### Crystals that contain tellurium compared by density and mean nearest-neighbour distance

Below are 9 crystals that contain tellurium with their density and mean nearest-neighbour distance. The values come from PBE+D3(BJ) calculations in CP2K.

```
crystal	structure	density (g/cm³)	mean nearest-neighbour distance (Å)
AlGaTeSe2	R3m	5.507	2.6276
Cd5TeSe2S2	I-4m2	5.312	2.6254
Cd6TeSe2S3	P4/mmm	6.480	2.7704
Zn2TeSe	Pmc2_1	5.453	2.5069
ZnCdTeSe	P-4m2	5.575	2.6025
GaAgTe2	Pmn2_1	5.805	2.6342
BiSb3Te6	R-3m	6.866	3.0676
Sb2Te3	Pnma	6.396	2.9289
LiAgTe	half-Heusler	5.841	2.8180
```

The mean nearest-neighbour distance and the density tend to rise together. The tendency does not hold for AlGaTeSe2 and ZnCdTeSe. Although AlGaTeSe2 has the larger mean nearest-neighbour distance of the two (2.6276 Å, 2.6025 Å), its density of 5.507 g/cm³ is lower than the 5.575 g/cm³ of ZnCdTeSe. The mean nearest-neighbour distance ranges from 2.5069 Å for Zn2TeSe to 3.0676 Å for BiSb3Te6.